The table gives calculated values of the mean nearest-neighbour distance and formation energy for 7 crystals of space group Amm2 that contain tin. The calculations were done in VASP 6.6.1 with PBEsol. The mean atomic mass does not come from the calculations, since it is fixed by the chemical formula.

```
crystal        mean atomic mass (u)  mean nearest-neighbour distance (Å)  formation energy (eV/atom)
In2Au2SnSb                      144                                2.844                     -0.1514
Si3Ge2SnC2                       47                                2.070                      0.3692
In2AgAuSn                       131                                2.979                     -0.0217
Y2Re4GeSnC2                     114                                2.227                     -0.1333
Sr3ZrHfSnO9                      53                                2.204                     -3.0606
Ba4HfTi2SnO12                    57                                2.134                     -3.0652
Ag2HgSnSe2S2                     95                                2.506                     -0.2159
```

The highest formation energy is found for Si3Ge2SnC2 and the lowest for Ba4HfTi2SnO12, with values of 0.3692 eV/atom and -3.0652 eV/atom. Comparing the mean nearest-neighbour distance with the formation energy does not show a clear pattern in this table.